Below we give the density and mean nearest-neighbour distance for 10 crystals that contain indium, as calculated with HSE06 in the unnamed plane-wave code. The mean atomic mass does not come from the calculations but follows directly from the formula.

\begin{tabular}{lrrr}
\hline
crystal & mean atomic mass (u) & density (g/cm³) & mean nearest-neighbour distance (Å) \\
\hline
Ta3In (P4/mmm) & 164.42 & 14.605 & 2.87 \\
In2BiSb (P4mm) & 140.09 & 7.806 & 3.03 \\
InSb (R-3m) & 118.29 & 7.034 & 3.03 \\
InPd4Sn2Sb (I4/mmm) & 112.46 & 9.058 & 2.73 \\
In2CuAgSe4 (I-4) & 89.62 & 5.611 & 2.52 \\
InFe (P6/mmm) & 85.33 & 7.281 & 2.73 \\
YIn3O6 (R3) & 52.94 & 6.695 & 2.14 \\
K2GaInS4 (I-4) & 48.87 & 2.940 & 2.53 \\
Sc3InN4 (P-43m) & 38.21 & 4.339 & 2.11 \\
InPF6 (R-3) & 32.47 & 3.366 & 1.80 \\
\hline
\end{tabular}

A larger mean nearest-neighbour distance mostly goes with a higher mean atomic mass in this set. InSb and Ta3In illustrate a departure: the mean nearest-neighbour distance is 3.03 Å for InSb and 2.87 Å for Ta3In, but the mean atomic mass of InSb (118.29 u) is lower than that of Ta3In (164.42 u).

The results do not establish that every crystal here can be made, and some are known only from calculations.